### Calculated defect formation energy and outward shift of the neighbours of silicon vacancies

The following values of defect formation energy and outward shift of the neighbours were obtained from MACE-MPA-0 calculations in MACE for 11 silicon vacancies.

| crystal | crystal structure | defect | defect formation energy (eV) | mean outward shift of neighbours (Å) |
|---|---|---|---|---|
| Si5Ge2C | Pmm2 | Si vacancy (site 2 of 3), cell of 31 atoms | 1.153 | −0.32 |
| Si2Ge | C2/m | Si vacancy (next to 2 Ge and 2 Si), cell of 35 atoms | 2.317 | −0.27 |
| Si7Sn | R3 | Si vacancy (next to 3 Si), cell of 31 atoms | 0.883 | 0.06 |
| Si2GeSnO8 | C2/m | Si vacancy, cell of 35 atoms | 12.726 | 0.19 |
| Si3Ge3N8 | P-6 | Si vacancy, cell of 27 atoms | 11.430 | 0.06 |
| Si2N2O | Cmc2_1 | Si vacancy, cell of 29 atoms | 12.150 | 0.14 |
| SiGeO4 | P2_12_12 | Si vacancy, cell of 23 atoms | 12.775 | 0.11 |
| Co2NiSi6 | I4/mmm | Si vacancy (next to 4 Co), cell of 44 atoms | 2.002 | 0.07 |
| Si | Ia-3 | Si vacancy, cell of 31 atoms | 1.757 | −0.37 |
| SiGe | zinc blende | Si vacancy, cell of 31 atoms | 2.071 | −0.30 |
| SiGe3 | C2/m | Si vacancy (next to 4 Ge), cell of 31 atoms | 1.836 | −0.29 |

- The defect formation energy is highest for the Si vacancy in SiGeO4, at 12.775 eV, and lowest for the Si vacancy in Si7Sn, at 0.883 eV.
- The defect formation energy broadly follows the outward shift of the neighbours: where the outward shift of the neighbours is larger, the defect formation energy is mostly higher too.
- An exception is found in the Si vacancy in Si7Sn and the Si vacancy in SiGe: although the outward shift of the neighbours of the Si vacancy in Si7Sn is larger (0.06 Å against −0.30 Å), its defect formation energy is lower than that of the Si vacancy in SiGe (0.883 eV against 2.071 eV).
- Among the crystals listed, 3 contain oxygen. Their mean defect formation energy is 12.550 eV, compared with 2.931 eV for the rest.

The energies listed are those of neutral defects, with the pure elements as the reservoir for exchanged atoms.